# Calculated lattice parameter a and band gap of crystals of space group R-3c

Below are 13 crystals of space group R-3c with their lattice parameter a and band gap. All values were calculated with r2SCAN+rVV10 using the unnamed plane-wave code.

```
crystal  a (Å)  band gap (eV)
In2S3     6.58          1.080
La2O3     6.24          4.135
Al2S3     6.03          2.868
Y2O3      5.77          4.965
In2O3     5.50          1.813
Sc2O3     5.32          4.761
LiOsO3    5.08          0.000
InBO3     4.83          3.627
ScBO3     4.76          4.838
Al2O3     4.75          7.149
MgCO3     4.63          5.810
GaBO3     4.57          5.104
AlBO3     4.46          6.821
```

Al2O3 comes out on top for band gap with 7.149 eV, while LiOsO3 sits at the bottom with 0.000 eV. Crystals with a larger lattice parameter a tend to have a smaller band gap. La2O3 doesn't follow this tendency: its lattice parameter a is larger than that of LiOsO3 (6.24 Å against 5.08 Å), yet its band gap is larger (4.135 eV against 0.000 eV).